### A comparison of formation energy, minimum optical phonon frequency and volume per atom in crystals of four elements

The 7 crystals of four elements considered here were each calculated with MACE-MPA-0, using MACE 0.3.16, and their formation energy, minimum optical phonon frequency and volume per atom are collected in the table.

```json
[
  {"crystal": "ZnCdHgTe3 (Imm2)", "formation energy (eV/atom)": -0.3820, "min. optical phonon at Γ (cm⁻¹)": 27.3, "volume per atom (Å³)": 34.4},
  {"crystal": "MgPb2TeSe2 (Imm2)", "formation energy (eV/atom)": -0.6626, "min. optical phonon at Γ (cm⁻¹)": -121.2, "volume per atom (Å³)": 29.1},
  {"crystal": "LaGaInPd (Cmmm)", "formation energy (eV/atom)": -0.7199, "min. optical phonon at Γ (cm⁻¹)": 51.5, "volume per atom (Å³)": 23.5},
  {"crystal": "Au3Bi2PS6 (P-3m1)", "formation energy (eV/atom)": 0.0848, "min. optical phonon at Γ (cm⁻¹)": -265.9, "volume per atom (Å³)": 20.6},
  {"crystal": "CoNiPbS4 (Cm)", "formation energy (eV/atom)": -0.2235, "min. optical phonon at Γ (cm⁻¹)": 50.2, "volume per atom (Å³)": 19.7},
  {"crystal": "Sr3TiSnO7 (I4mm)", "formation energy (eV/atom)": -2.8361, "min. optical phonon at Γ (cm⁻¹)": -133.6, "volume per atom (Å³)": 14.0},
  {"crystal": "Sr3Ru2SnO9 (Cmmm)", "formation energy (eV/atom)": -2.0128, "min. optical phonon at Γ (cm⁻¹)": -97.4, "volume per atom (Å³)": 13.1}
]
```

Among the crystals in the table, LaGaInPd has the highest minimum optical phonon frequency, at 51.5 cm⁻¹, and Au3Bi2PS6 has the lowest minimum optical phonon frequency, at −265.9 cm⁻¹. No clear relation between minimum optical phonon frequency and volume per atom is apparent in this table. Where a phonon frequency in the table is listed as negative, it stands for an imaginary frequency, and the structure is accordingly not stable in this form.